Calculated in-plane Young's modulus and mean nearest-neighbour distance of single layers

Listed below are 11 single layers with their in-plane Young's modulus and mean nearest-neighbour distance, all calculated with PET-OMat-S using UPET.

| crystal | in-plane Young's modulus (N/m) | mean nearest-neighbour distance (Å) |
|---|---|---|
| VSe2 | 57.4 | 2.510 |
| NbSe2 | 51.9 | 2.626 |
| PbBi2Te4 | 54.2 | 3.154 |
| SnSe2 | 51.6 | 2.746 |
| TiW2Te3Se3 | 60.5 | 2.623 |
| MoSe2 | 91.9 | 2.542 |
| MnPS3 | 55.7 | 2.158 |
| MgCl2 | 35.9 | 2.526 |
| GaAgSeS | 24.3 | 2.474 |
| TaSe2 | 63.5 | 2.614 |
| InBr | 13.1 | 3.025 |

Sorting by the mean nearest-neighbour distance gives no clear order in the in-plane Young's modulus.